For 14 crystals of space group C2/m, we calculated the density, formation energy and mean nearest-neighbour distance with PBE, using VASP 6.6.1, and collect the results in the following table.

```
crystal       density (g/cm³)  formation energy (eV/atom)  mean nearest-neighbour distance (Å)
InAg3                    9.37                       −0.01                                2.911
RuOs                    17.25                       −0.01                                2.666
Ni2WMo2                 11.74                        0.08                                2.604
TaW2Si6                  9.44                       −0.36                                2.641
Na2CoSiO4                4.12                       −1.76                                1.985
Si6GeSnO16               4.85                       −2.29                                1.813
Cd2SeSO8                 4.42                       −1.11                                1.697
TaMnO4                   6.33                       −2.35                                1.894
NiSnP2O8                 4.37                       −1.81                                1.622
Sr4MgZnB4O12             4.33                       −2.68                                1.675
Li2AlGaO4                4.15                       −2.34                                1.993
SiGeSn2                  4.91                        0.10                                2.552
Ni2Cu5                   8.90                        0.01                                2.517
Y3InN4                   6.33                       −1.22                                2.417
```

- Of all entries, SiGeSn2 shows the highest formation energy, at 0.10 eV/atom, while Sr4MgZnB4O12 shows the lowest formation energy, at −2.68 eV/atom.
- In most cases, a higher formation energy goes together with a larger mean nearest-neighbour distance.
- A comparison of Cd2SeSO8 with Li2AlGaO4 runs against this tendency: Cd2SeSO8 has a higher formation energy (−1.11 eV/atom against −2.34 eV/atom), and yet its mean nearest-neighbour distance, 1.697 Å, is smaller than the 1.993 Å of Li2AlGaO4.
- The comparison of SiGeSn2 with InAg3 gives a further counterexample. The formation energy is higher for SiGeSn2 (0.10 eV/atom) than for InAg3 (−0.01 eV/atom), while the mean nearest-neighbour distance is smaller for SiGeSn2 (2.552 Å) than for InAg3 (2.911 Å).
- The mean formation energy is −2.05 eV/atom for the 7 crystals that contain oxygen and −0.20 eV/atom for all other entries.

Whether all of these crystals can be made is not something these calculations show, and some exist only on paper.